## A table of films that contain nitrogen with their minimum direct gap and ionisation energy

For 6 films that contain nitrogen, the minimum direct gap and ionisation energy given below were calculated with LAK using VASP 6.6.1. The structures used here had first been relaxed with LDA.

| crystal | crystal structure | film | minimum direct gap (eV) | ionisation energy (eV) |
|---|---|---|---|---|
| LuYN2(110) | P4/mmm | 4.7 Å | 1.0 | 3.014 |
| Sc2AlN3(001) | Cmcm | 6.5 Å | 1.4 | 3.768 |
| Al4As3N(10-10) | – | 14 Å, N at the surface | 1.7 | 4.920 |
| TaNO(001) | P2_1/c | 10.1 Å | 2.3 | 7.181 |
| Si3N4(0001) | P6_3/m | 7.2 Å | 2.5 | 5.941 |
| NaCNO(11-20) | R3m | 5.2 Å | 4.9 | 6.221 |

The minimum direct gap and the ionisation energy tend to rise together: a larger minimum direct gap usually means a higher ionisation energy. For Si3N4(0001) and TaNO(001), the minimum direct gap is 2.5 eV and 2.3 eV, and the ionisation energy is 5.941 eV and 7.181 eV. Here the crystal with the larger minimum direct gap has the lower ionisation energy, against the tendency. Among these crystals, LuYN2(110) has the smallest minimum direct gap, 1.0 eV, while that of NaCNO(11-20) is largest, 4.9 eV.